### Crystals of four elements: computed effective hole mass, formation energy and density

The table lists the effective hole mass, formation energy and density of 6 crystals of four elements, which we calculate with PBE in VASP 6.6.1.

<table>
<tr><th>crystal</th><th>hole mass (mₑ)</th><th>formation energy (eV/atom)</th><th>density (g/cm³)</th></tr>
<tr><td>Sc2InBN4 (Cm)</td><td>0.955</td><td>-0.775</td><td>3.918</td></tr>
<tr><td>Zn3AlInO6 (R3m)</td><td>1.055</td><td>-1.819</td><td>5.489</td></tr>
<tr><td>CaMgTeSe (R3m)</td><td>0.380</td><td>-1.393</td><td>4.237</td></tr>
<tr><td>Na3SrYSe4 (P-43m)</td><td>1.241</td><td>-1.267</td><td>3.151</td></tr>
<tr><td>Li2SbH2Cl (Pm)</td><td>0.466</td><td>-0.544</td><td>2.514</td></tr>
<tr><td>Mg3ZnTeS3 (Amm2)</td><td>0.357</td><td>-1.120</td><td>3.037</td></tr>
</table>

Zn3AlInO6 gives the highest density, 5.489 g/cm³. At the other end, Li2SbH2Cl gives 2.514 g/cm³. The table shows a tendency for the density to decrease as the formation energy increases. A comparison of Sc2InBN4 and Na3SrYSe4 runs against this tendency. Sc2InBN4 has the higher formation energy of the two (-0.775 eV/atom against -1.267 eV/atom), while its density (3.918 g/cm³) is higher than that of Na3SrYSe4 (3.151 g/cm³).